Collected here are the density of states near the Fermi level, formation energy and volume per atom of 17 crystals that contain ruthenium, as obtained from PBEsol calculations in SIESTA.

| crystal | structure | DOS within 0.2 eV of the Fermi level (states/eV per atom) | formation energy (eV/atom) | volume per atom (Å³) |
|---|---|---|---|---|
| Co2CuRu | C2/m | 1.5 | 0.25 | 11.45 |
| GaRu3 | Cu3Au type | 1.5 | 0.17 | 13.68 |
| MnCoRu2 | P3m1 | 1.2 | 0.08 | 11.94 |
| MnCoPtRu | P4mm | 1.1 | 0.03 | 12.84 |
| Ru8W | I4/mmm | 1.1 | 0.09 | 13.75 |
| RuGe2 | I4/mmm | 1.0 | -0.01 | 14.98 |
| Ru3Mo | P-6m2 | 0.9 | 0.04 | 13.89 |
| PtRuS4 | Cmmm | 0.9 | -0.26 | 17.76 |
| MgRuP2 | R3m | 0.8 | -0.01 | 20.51 |
| Ti2RuMo | P4/mmm | 0.7 | -0.43 | 14.80 |
| TiRuS4 | Cmmm | 0.6 | -0.82 | 18.18 |
| MnRuSn4 | I422 | 0.5 | -0.13 | 19.46 |
| NbRuGe | P-6m2 | 0.5 | -0.40 | 15.24 |
| CoNi2RuB4 | Pm | 0.4 | -0.38 | 8.26 |
| RuSiO4 | Cmmm | 0.4 | -1.96 | 9.13 |
| Ti2RuBiO6 | R3 | 0.3 | -2.06 | 11.38 |
| Al2RhRu | Heusler | 0.3 | -0.89 | 13.22 |

On the whole, a higher density of states near the Fermi level goes with a higher formation energy in this table. TiRuS4 and CoNi2RuB4 run against this tendency: the density of states near the Fermi level of TiRuS4 is higher (0.6 states/eV per atom against 0.4 states/eV per atom), yet its formation energy is lower (-0.82 eV/atom against -0.38 eV/atom).